Calculated electron affinity, band gap and ionisation energy for films with (110) faces

The table below gives electron affinity, band gap and ionisation energy for 11 films with (110) faces, all calculated with PBEsol using VASP 6.6.1. All structures come from an earlier relaxation with PBE.

```
crystal,crystal structure,film,electron affinity (eV),band gap (eV),ionisation energy (eV)
SnSiO4(110),I4_1/amd,7.0 Å,6.2,1.640,7.9
NbBO4(110),I4_1/amd,4.4 Å,5.5,2.381,7.8
Cd2As2O7(110),C2/m,5.6 Å,5.6,1.860,7.5
RbKIBr(110),P4/mmm,14.1 Å,1.9,3.927,5.8
AlAgSe2(110),I-42d,8.5 Å,4.1,1.645,5.8
HfSiO4(110),F-43m,11.7 Å,4.7,0.847,5.5
SiC(110),zinc blende,"20.1 Å, H-capped",3.6,1.423,5.0
Rb2KScH6(110),Fm-3m,9.7 Å,2.1,2.559,4.7
Sn4PbTe5(110),I4/mmm,9.7 Å,3.9,0.395,4.3
Li3Sb(110),Fm-3m,4.6 Å,2.9,0.595,3.5
C(110),diamond,"5.1 Å, H-capped",1.1,2.381,3.5
```

The 4 crystals that contain oxygen have a mean ionisation energy of 7.2 eV. The others average 4.7 eV. Where the electron affinity is larger, the ionisation energy is usually higher too. One exception is Sn4PbTe5(110): its electron affinity is larger than that of RbKIBr(110) (3.9 eV against 1.9 eV), yet its ionisation energy is lower (4.3 eV against 5.8 eV).